A table of mean nearest-neighbour distance and density for crystals that contain silicon

This table lists the mean nearest-neighbour distance and density of 16 crystals that contain silicon. The values were calculated with MACE-MPA-0 in MACE 0.3.16. The calculations did not produce the mean atomic mass. It was worked out from the formula.

| crystal | structure | mean nearest-neighbour distance (Å) | density (g/cm³) | mean atomic mass (u) |
|---|---|---|---|---|
| Co4Si3Ge | Amm2 | 2.3424 | 7.06 | 49.1 |
| Si2GeSnO8 | P3m1 | 1.6592 | 2.48 | 31.3 |
| Ti3WSi4 | Pmmm | 2.5642 | 6.27 | 55.0 |
| SiC2O6 | C222 | 1.4100 | 2.69 | 16.5 |
| LaTi3Si4 | Pm | 2.5375 | 4.64 | 49.4 |
| Si7Sn5 | P3m1 | 2.5036 | 4.16 | 65.8 |
| Al4Si2GeSnO14 | Cm | 1.7341 | 3.92 | 26.3 |
| AgSi3 | P6_3/mmc | 2.6610 | 4.88 | 48.0 |
| Si6C5 | C2/m | 1.9977 | 3.56 | 20.8 |
| MoSiGe | I4mm | 2.6207 | 7.52 | 65.6 |
| Si5Ge | P-6m2 | 2.3815 | 2.81 | 35.5 |
| Co3NiSi3Ge | Amm2 | 2.3385 | 6.95 | 49.0 |
| Co3NiSiPb | P3m1 | 2.3676 | 9.72 | 78.5 |
| TaSi2 | I4/mmm | 2.6733 | 9.01 | 79.0 |
| LuCo2SiGe | I4mm | 2.4191 | 8.80 | 78.7 |
| Si4Pb | I-4m2 | 2.4455 | 4.41 | 63.9 |

TaSi2 has a mean nearest-neighbour distance of 2.6733 Å. This is the largest mean nearest-neighbour distance in the table. SiC2O6 has the smallest mean nearest-neighbour distance, at 1.4100 Å. The columns for mean atomic mass and mean nearest-neighbour distance show a trend. The mean nearest-neighbour distance mostly increases as the mean atomic mass increases. Comparing Co3NiSiPb and AgSi3 shows an exception. The mean atomic mass is higher for Co3NiSiPb (78.5 u) than for AgSi3 (48.0 u). The mean nearest-neighbour distance, however, is smaller for Co3NiSiPb (2.3676 Å) than for AgSi3 (2.6610 Å).